# A table of crystals that contain magnesium and their Young's modulus, band gap, elastic constant C12 and formation energy

Here are 8 crystals that contain magnesium with their Young's modulus, band gap, elastic constant C12 and formation energy. None of these numbers were measured. They come from PBEsol calculations run in the unnamed plane-wave code.

```
crystal    structure  Young's modulus (GPa)  band gap (eV)  C12 (GPa)  formation energy (eV/atom)
Mg5Te4S        I-4m2                     33           2.14         26                      −0.920
MgGeSbN         P3m1                     55           0.00         37                      −0.156
MgCr2Se4      spinel                     65           0.75         63                      −0.674
MgZn2Cu       P4/mmm                     89           0.00         78                      −0.066
Mg3ZnO4         R-3m                    254           3.27         92                      −2.417
MgZn3O4       P4/mmm                    211           1.25         99                      −1.713
MgCu3O4       P4/mmm                    155           0.00        123                      −1.031
Mg2SiSnO6         R3                    240           3.54        136                      −2.460
```

Mg2SiSnO6 has the highest elastic constant C12 in the table, at 136 GPa. Mg5Te4S has the lowest, at 26 GPa. Crystals with a higher elastic constant C12 mostly have a higher Young's modulus as well. The rule is not strict, though. MgCu3O4 and Mg3ZnO4 go against the trend. The elastic constant C12 is 123 GPa for MgCu3O4 and 92 GPa for Mg3ZnO4. But the Young's modulus is 155 GPa for MgCu3O4 and 254 GPa for Mg3ZnO4, so it is lower for MgCu3O4. Group the crystals by whether they contain oxygen. The 4 that do have a mean elastic constant C12 of 112 GPa. The others have 51 GPa.

Measured band gaps are usually larger than those from PBEsol.